**Computed electron affinity, ionisation energy, minimum direct gap and surface energy of films that contain potassium**

Below are 12 films that contain potassium. Their electron affinity, ionisation energy, minimum direct gap and surface energy come from r2SCAN calculations carried out in the unnamed plane-wave code.

| crystal | crystal structure | film | electron affinity (eV) | ionisation energy (eV) | minimum direct gap (eV) | surface energy (J/m²) |
|---|---|---|---|---|---|---|
| K2PtC2(11-20) | P-3m1 | 12.7 Å | 2.021 | 2.446 | 0.43 | 0.5 |
| K2ZnCdBi2(11-20) | P-6m2 | 9.6 Å | 3.070 | 3.938 | 0.87 | 0.4 |
| KHgAs(11-20) | P6_3/mmc | 6.8 Å | 3.576 | 4.025 | 0.45 | 0.4 |
| KLaTiO4(100) | P4/nmm | 9.5 Å | 1.679 | 4.635 | 2.99 | 0.9 |
| KAuS(100) | Cmcm | 6.3 Å | 2.233 | 4.721 | 2.49 | 0.2 |
| K2Ge2Pb2O7(10-10) | P-3 | 15.0 Å | 2.092 | 4.973 | 2.89 | 0.7 |
| KYS2(11-20) | R-3m | 4.1 Å | 2.010 | 5.560 | 3.55 | 0.6 |
| KCaCO3F(11-20) | P-6m2 | 12.9 Å | 1.332 | 6.017 | 4.69 | 0.5 |
| KLaHf2O6(100) | I-42m | 11.4 Å | 1.866 | 6.147 | 4.28 | 1.3 |
| KCSN(010) | Pbcm | 6.6 Å | 1.514 | 6.387 | 4.87 | 0.2 |
| KClO3(11-20) | R3m | 8.6 Å | 0.804 | 6.690 | 5.89 | 0.2 |
| K2NaAlF6(110) | Fm-3m | 5.7 Å | 1.413 | 7.748 | 6.33 | 0.6 |

The largest electron affinity belongs to KHgAs(11-20), at 3.576 eV. The smallest belongs to KClO3(11-20), at 0.804 eV. A larger electron affinity tends to go with a smaller minimum direct gap in this table. For K2ZnCdBi2(11-20) and K2PtC2(11-20), the electron affinity is 3.070 eV and 2.021 eV, and the minimum direct gap is 0.87 eV and 0.43 eV. Here the crystal with the larger electron affinity has the larger minimum direct gap, against the tendency.